## Calculated volume per atom and minimum optical phonon frequency of crystals of two elements

Listed below are the volume per atom and minimum optical phonon frequency of 9 crystals of two elements. None of the values is taken from experiment: each was calculated with PBEsol, with GPAW used for the runs.

| crystal | structure | volume per atom (Å³) | min. optical phonon at Γ (cm⁻¹) |
|---|---|---|---|
| Nb2V | I4/mmm | 16.01 | 174.09 |
| NbAl12 | Im-3 | 17.01 | 123.68 |
| In2O3 | R-3c | 12.71 | 121.77 |
| SiGe2 | I4_1/amd | 21.93 | 80.45 |
| Si5Ge | P-3m1 | 20.56 | 54.19 |
| LiIn | Fd-3m | 19.34 | 132.25 |
| AlCd | Fd-3m | 19.61 | 95.42 |
| MgPd3 | Cu3Au type | 14.92 | 140.33 |
| AlSn3 | P4/mmm | 23.89 | 48.84 |

The volume per atom and the minimum optical phonon frequency are seen to move in opposite directions in most cases, so that crystals with a larger volume per atom tend to show a lower minimum optical phonon frequency. An exception to this is found in Nb2V and In2O3. The volume per atom of Nb2V is larger (16.01 Å³ against 12.71 Å³), yet its minimum optical phonon frequency is higher, at 174.09 cm⁻¹ compared with 121.77 cm⁻¹. The volume per atom ranges from 12.71 Å³ for In2O3 to 23.89 Å³ for AlSn3.